### Calculated mean nearest-neighbour distance, density and formation energy of crystals of three elements

MACE 0.3.16 calculations with MACE-MPA-0 gave the mean nearest-neighbour distance, density and formation energy of the 9 crystals of three elements in the table. The mean atomic mass is given by the formula rather than calculated.

```
crystal   structure  mean atomic mass (u)  mean nearest-neighbour distance (Å)  density (g/cm³)  formation energy (eV/atom)
CdSnSe2      P4/mmm                  97.3                               2.9438              6.3                      -0.458
InAu3Sb2     I4/mmm                 158.2                               2.8428             10.9                      -0.098
In4Sb3P        Amm2                 106.9                               2.7223              5.3                      -0.117
CoCuPt         I4mm                 105.9                               2.5792             13.4                      -0.001
Co2Ni2Pt        R3m                  86.1                               2.4960             11.7                       0.033
Hf7TaC5          Cm                 114.6                               2.2355             12.8                      -0.790
RuMoN2       P4/mmm                  56.3                               2.1176              9.3                       0.306
GaAl3N4       Pm-3m                  25.8                               2.0595              4.9                      -0.924
Al2GaN3        Immm                  27.6                               2.0406              5.2                      -0.824
```

Crystals with a larger mean nearest-neighbour distance tend to have a higher mean atomic mass. Not every pair fits. Although the mean nearest-neighbour distance of CdSnSe2 is larger than that of Hf7TaC5 (2.9438 Å, 2.2355 Å), its mean atomic mass, 97.3 u, is lower than the 114.6 u of Hf7TaC5. The largest mean nearest-neighbour distance belongs to CdSnSe2, at 2.9438 Å, and the smallest mean nearest-neighbour distance to Al2GaN3, at 2.0406 Å.